# Crystals of space group Cm that contain tellurium: band gap and effective hole mass

The table lists the band gap and effective hole mass of 6 crystals of space group Cm that contain tellurium. All values were calculated with revPBE in GPAW 26.7.0. Before these calculations, all structures had been relaxed with r2SCAN.

```
crystal	band gap (eV)	hole mass (mₑ)
Ge3PbTe4	0.7	0.266
Ge6SnPbTe8	0.6	0.250
Zn3HgTeSe3	0.5	0.194
Ge3SnTe4	0.5	0.211
Zn3HgTe3Se	0.4	0.158
Zn3HgTe2Se2	0.4	0.159
```

Of all crystals listed, Ge3PbTe4 has the largest effective hole mass (0.266 mₑ). Zn3HgTe3Se has the smallest effective hole mass (0.158 mₑ). There is a tendency for effective hole mass and band gap to move in the same direction. Crystals with a larger effective hole mass mostly show a larger band gap. The 3 crystals that contain selenium have a mean effective hole mass of 0.170 mₑ. For the others, the mean is 0.242 mₑ.